For 13 crystals of space group P-3m1, the elastic constant C13 and Debye temperature were calculated with PET-OMAD-S, using UPET 0.3.1. The table collects the results.

| crystal | C13 (GPa) | elastic Debye temperature (K) |
|---|---|---|
| Na2PdC2 | 16.64 | 329 |
| Lu2ScZn9 | 45.29 | 266 |
| HfW2N3 | 308.17 | 428 |
| Ti2VC3 | 158.20 | 860 |
| HfTaAlC | 97.89 | 406 |
| Ti2Nb4C3 | 93.23 | 430 |
| YScInN3 | 90.19 | 588 |
| W2TeO9 | 173.80 | 602 |
| Ti2VCN2 | 188.38 | 857 |
| Ga2PdSi2 | 62.58 | 277 |
| Ti2VC2N | 173.65 | 901 |
| GePb2Se3 | 44.25 | 203 |
| Al3Cu | 65.30 | 361 |

There is a tendency for the elastic constant C13 to be higher in crystals whose Debye temperature is higher. Ti2VC3 and HfW2N3 go against the tendency. With 860 K against 428 K, the Debye temperature of Ti2VC3 is higher, while its elastic constant C13, 158.20 GPa, is lower than that of HfW2N3, 308.17 GPa. The Debye temperature hardly separates HfW2N3 from Ti2Nb4C3 (428 K against 430 K). Their elastic constants C13, 308.17 GPa and 93.23 GPa, differ clearly.